Crystals that contain magnesium compared by volume per atom, density and transverse speed of sound

We calculated the volume per atom, density and transverse speed of sound of 10 crystals that contain magnesium with PBE. The calculations used the unnamed code. The table gives the results.

```
crystal      structure  volume per atom (Å³)  density (g/cm³)  transverse speed of sound (km/s)
MgSiN2            P3m1                  11.1            3.009                               5.2
MgAg2SiS4       Pmn2_1                  22.1            3.722                               2.2
MgZnO2            P3m1                  12.3            4.122                               3.3
Mg2ZnCdO4         Amm2                  13.9            4.330                               2.6
MgZn2CdTe4       P-4m2                  32.4            4.990                               1.8
MgGa2O4           Imma                  10.5            5.142                               4.2
MgZnSnO4          Imma                  11.8            5.465                               3.2
MgGeSn2O6           R3                  12.7            5.623                               2.8
La4MgZn3         Im-3m                  27.7            5.822                               2.0
MgPb4Te2Se3        R3m                  30.2            7.388                               1.7
```

- The transverse speed of sound is highest for MgSiN2, at 5.2 km/s, and lowest for MgPb4Te2Se3, at 1.7 km/s.
- The transverse speed of sound largely runs against the volume per atom. Crystals with a larger volume per atom mostly show a lower transverse speed of sound.
- An exception is MgSiN2. Its volume per atom of 11.1 Å³ is larger than the 10.5 Å³ of MgGa2O4. Its transverse speed of sound of 5.2 km/s is higher than the 4.2 km/s of MgGa2O4.

PBE tends to overestimate volumes slightly. This makes the densities slightly too low.